The table lists the maximum gap near the Fermi level, outward shift of the neighbours and maximum shift of a host atom of 10 silicon vacancies. All values were calculated with GFN1-xTB in tblite 0.8.0.

```
crystal   crystal structure                                       defect  max. gap near the Fermi level (eV)  mean outward shift of neighbours (Å)  max. shift of a host atom (Å)
SiGe                   P3m1   Si vacancy (site 2 of 4), cell of 31 atoms                               0.241                                  −0.1                          0.126
Si2Ge                 I-4m2  Si vacancy (next to 4 Ge), cell of 29 atoms                               0.322                                  −0.1                          0.141
Si3SnC4               P-43m                 Si vacancy, cell of 31 atoms                               2.059                                   0.2                          0.213
Si4SnC5                P3m1   Si vacancy (site 2 of 4), cell of 39 atoms                               1.898                                   0.2                          0.232
Si7Ge8Sn                 Cm   Si vacancy (site 1 of 7), cell of 31 atoms                               0.254                                  −0.2                          0.244
Si4Ge5Sn               Imm2   Si vacancy (site 2 of 2), cell of 29 atoms                               0.233                                  −0.2                          0.274
SiC                    P3m1   Si vacancy (site 1 of 3), cell of 23 atoms                               0.406                                   0.3                          0.323
Si7SnC8                  Cm   Si vacancy (site 5 of 7), cell of 31 atoms                               1.595                                   0.3                          0.361
Si2GeN4                Imma   Si vacancy (6-fold site), cell of 27 atoms                               1.093                                   0.4                          0.684
Si5SnC6                  Cm   Si vacancy (site 1 of 5), cell of 23 atoms                               2.432                                   0.5                          0.747
```

5 crystals in the table contain germanium. Their mean outward shift of the neighbours is 0.0 Å, against 0.3 Å for the rest. The table shows a trend. Where the maximum gap near the Fermi level is larger, the outward shift of the neighbours is mostly larger. The trend does not hold for the Si vacancy in Si3SnC4 and the Si vacancy in Si2GeN4. Maximum gap near the Fermi level: 2.059 eV for the Si vacancy in Si3SnC4, 1.093 eV for the Si vacancy in Si2GeN4. Outward shift of the neighbours: 0.2 Å for the Si vacancy in Si3SnC4, 0.4 Å for the Si vacancy in Si2GeN4. So the Si vacancy in Si3SnC4 has the larger maximum gap near the Fermi level, but its outward shift of the neighbours is smaller.